## Table of lattice parameter a and formation energy for crystals with the rock-salt structure

Calculated lattice parameter a and formation energy are given below for 10 crystals with the rock-salt structure. All values were obtained with MACE-MPA-0 using MACE.

| crystal | a (Å) | formation energy (eV/atom) |
|---|---|---|
| CeS | 5.70 | −2.04 |
| AgBr | 5.85 | −0.45 |
| CrP | 4.75 | −0.19 |
| EuS | 5.86 | −2.17 |
| PbTe | 6.57 | −0.43 |
| TaN | 4.45 | −0.90 |
| EuO | 5.08 | −2.93 |
| EuSe | 6.12 | −2.07 |
| CeN | 5.05 | −1.55 |
| EuTe | 6.53 | −1.71 |

Within this set, the lattice parameter a and the formation energy vary largely independently of each other. Going down the group for one element, as in EuO −2.93 eV/atom, EuS −2.17 eV/atom, EuSe −2.07 eV/atom, EuTe −1.71 eV/atom, the formation energy grows with each step.